**Band gaps across crystals that contain potassium**

The band gaps in this table come from revTPSS calculations in VASP and cover 10 crystals that contain potassium. The crystal structures were relaxed with PBE before these calculations. The mean atomic mass is not a calculated result. It follows from the formula.

```
crystal            band gap (eV)  mean atomic mass (u)
K2AlAuI6 (P4/mmm)           0.00                   106
RbK3Te4Se (R3m)             0.99                    88
K2ReBr6 (Fm-3m)             1.07                    83
K2TaNbS6 (Fm-3m)            0.00                    54
K2TaNbS6 (P4/mmm)           0.00                    54
KLaZr2O6 (I-42m)            3.75                    46
KLiTaNbO6 (R3)              2.64                    42
KLaMgMoO6 (F-43m)           1.98                    39
RbK3SeO4 (R3m)              1.92                    38
KScF4 (I-4m2)               6.32                    27
```

Sorting by mean atomic mass puts the crystals roughly, but not exactly, in order of falling band gap. KLaZr2O6 does not fit the trend. Compared with RbK3SeO4, its mean atomic mass is higher (46 u against 38 u), while its band gap is larger (3.75 eV against 1.92 eV).

Calculations of this kind don't show whether all of these crystals can be made. Some of them exist only on paper.